# Progress table: electron affinity, ionisation energy and band gap of films with (001) faces that contain oxygen

I have now computed electron affinity, ionisation energy and band gap for 8 films with (001) faces that contain oxygen with PBE, running VASP, and the results are collected in the following table. For the structures I used geometries previously relaxed with PBEsol.

```
crystal        crystal structure                     film  electron affinity (eV)  ionisation energy (eV)  band gap (eV)
Mg5Zn2O7(001)               C2/m                   13.2 Å                     2.5                    4.46          2.003
Mg2Cd3O5(001)                  –  12 Å, Mg at the surface                     4.3                    4.93          0.605
MgTi2O5(001)                Cmcm                   10.0 Å                     3.8                    6.09          2.260
Bi2O3(001)                  Pccn                    8.4 Å                     4.6                    6.35          1.762
NbAlO4(001)                 C2/m                   18.5 Å                     3.6                    6.84          3.211
LaNbO4(001)               I4_1/a                    8.6 Å                     2.9                    6.84          3.945
ZrO2(001)                 P2_1/c                    5.2 Å                     3.1                    7.08          3.987
ZrSiO4(001)               I4_1/a                    7.8 Å                     3.2                    7.41          4.221
```

As far as I can see, the ionisation energy tends to follow the band gap: where the band gap is larger, the ionisation energy is usually higher too. I note an exception in Mg5Zn2O7(001) compared with Mg2Cd3O5(001): its band gap is larger (2.003 eV versus 0.605 eV), while its ionisation energy is lower (4.46 eV versus 4.93 eV). Of the crystals in the table, ZrSiO4(001) has the largest band gap (4.221 eV) and Mg2Cd3O5(001) the smallest band gap (0.605 eV). The 3 crystals that contain magnesium have a mean band gap of 1.623 eV, while the others average 3.425 eV.